Table of mean nearest-neighbour distance and minimum direct gap for crystals of two elements

This table gathers calculated mean nearest-neighbour distance and minimum direct gap for 12 crystals of two elements. The calculations were done in VASP with HSE06+D3. The mean atomic mass in the table is not a result of the calculations. It follows directly from the formula.

```
crystal	mean atomic mass (u)	mean nearest-neighbour distance (Å)	minimum direct gap (eV)
CO2 (Pbcn)	14.67	1.162	8.3
CO2 (Cmce)	14.67	1.162	8.8
SbS2 (C2/m)	61.96	2.312	1.5
InS (R-3m)	73.44	2.517	1.7
SiI3 (R-3)	102.20	2.413	4.0
HgBr (I4/mmm)	140.25	2.556	3.6
GaSe (P6_3/mmc)	74.35	2.453	2.0
HC2 (P2_1/c)	8.34	1.193	3.3
C5Cl4 (P2_1/c)	22.43	1.529	3.1
InBr3 (C2/m)	88.63	2.689	4.0
Sb2Te3 (P-3m1)	125.26	3.009	0.6
BiSe2 (C2/m)	122.31	2.585	1.4
```

The mean atomic mass and the mean nearest-neighbour distance mostly rise together here. Not every pair fits. SiI3 has a mean atomic mass of 102.20 u and InS one of 73.44 u, so the mean atomic mass of SiI3 is higher, but the mean nearest-neighbour distance of SiI3 is smaller: 2.413 Å, compared with 2.517 Å for InS.